For 8 crystals that contain sulfur, the elastic constant C11, shear modulus and minimum optical phonon frequency were calculated with SevenNet-0, using SevenNet 0.13.0, and are listed in the table.

| crystal | structure | C11 (GPa) | shear modulus (GPa) | min. optical phonon at Γ (cm⁻¹) |
|---|---|---|---|---|
| LaTiSO2 | P4/mmm | 280 | 54 | -154.8 |
| SrZrS2F2 | P4mm | 144 | 39 | 63.7 |
| MnCr4FeS8 | F-43m | 70 | 24 | 92.0 |
| Mg5Cd3S8 | P-4 | 69 | 19 | 59.2 |
| BaPbSeS | R3m | 55 | 14 | 16.8 |
| ZrPbS2F2 | P4mm | 104 | 14 | 31.8 |
| Cd6SeS5 | P3m1 | 64 | 12 | 21.0 |
| Na2Li2SeS | R3m | 37 | 9 | 81.4 |

At 280 GPa, the elastic constant C11 of LaTiSO2 is the highest in the set. At the other end is Na2Li2SeS, with 37 GPa. Crystals with a higher elastic constant C11 tend to have a higher shear modulus as well. The trend does not hold for ZrPbS2F2 and Mg5Cd3S8. Although ZrPbS2F2 has a higher elastic constant C11 (104 GPa versus 69 GPa), its shear modulus is lower, at 14 GPa compared with 19 GPa. The mean elastic constant C11 is 52 GPa among the 3 crystals that contain selenium and 133 GPa among those that do not. When reading the phonon frequencies in this table, treat a negative value as an imaginary frequency. It indicates that this form of the structure is not stable. Some of these crystals exist only on paper, and calculations of this kind do not show which of them can be made.